Work function and density of states near the Fermi level for a set of films that contain silicon

We calculated the work function and density of states near the Fermi level of 7 films that contain silicon with AM05. The calculations used VASP 6.6.1. The table gives the results. Structural relaxation was done separately, with PBEsol.

| crystal | crystal structure | film | work function (eV) | DOS within 0.2 eV of the Fermi level (states/eV per atom) |
|---|---|---|---|---|
| NiPdSiGe(010) | P2_1/m | 5.2 Å | 4.4 | 0.651 |
| TiWSi2Ge2(110) | F222 | 8.2 Å | 4.2 | 0.597 |
| ZrSi(100) | Pnma | 13.9 Å | 2.5 | 0.514 |
| TiTaSi4(010) | Amm2 | 7.1 Å | 4.6 | 0.446 |
| Pt2SiGe(010) | Pmc2_1 | 18.1 Å | 4.6 | 0.396 |
| Si2Ge3Pb(010) | Imm2 | 18.4 Å | 4.6 | 0.316 |
| CoNi2Si6(001) | Immm | 22.6 Å | 4.8 | 0.185 |

CoNi2Si6(001) has the largest work function, 4.8 eV. ZrSi(100) has the smallest work function, 2.5 eV. Work function and density of states near the Fermi level mostly run in opposite directions. A larger work function usually comes with a lower density of states near the Fermi level. NiPdSiGe(010) and ZrSi(100) go against this trend. The work function of NiPdSiGe(010) is larger (4.4 eV against 2.5 eV). Yet its density of states near the Fermi level is higher: 0.651 states/eV per atom against 0.514 states/eV per atom.